Values of mean nearest-neighbour distance and in-plane Young's modulus for single layers

Here 12 single layers are listed with mean nearest-neighbour distance and in-plane Young's modulus. These values were calculated in UPET 0.3.1 with PET-MAD-S 1.6.

```
crystal    mean nearest-neighbour distance (Å)  in-plane Young's modulus (N/m)
SnTe                                      2.91                            21.5
NaSbBr4                                   2.83                            15.8
ZrTeSe                                    2.77                            38.8
CaCl2                                     2.75                            25.1
SnPbSe2                                   2.73                            43.2
Pb2SeS                                    2.72                            31.5
WMoS4                                     2.41                           106.5
ZnAl2P2I2                                 2.39                            29.8
ZnCdF4                                    2.07                            43.0
ZnO                                       1.99                            70.6
GeSnO4                                    1.95                           144.1
NiO                                       1.88                           129.0
```

The mean nearest-neighbour distance and the in-plane Young's modulus tend to move in opposite directions in this table. Compare SnPbSe2 with ZnAl2P2I2. The mean nearest-neighbour distance of SnPbSe2 is larger: 2.73 Å against 2.39 Å. The in-plane Young's modulus of SnPbSe2 is higher: 43.2 N/m against 29.8 N/m. WMoS4 and ZnCdF4 likewise run against the tendency. The mean nearest-neighbour distance of WMoS4, 2.41 Å, is larger than that of ZnCdF4, 2.07 Å. The in-plane Young's modulus of WMoS4, 106.5 N/m, is still higher than that of ZnCdF4, 43.0 N/m. The in-plane Young's modulus ranges from 15.8 N/m for NaSbBr4 to 144.1 N/m for GeSnO4.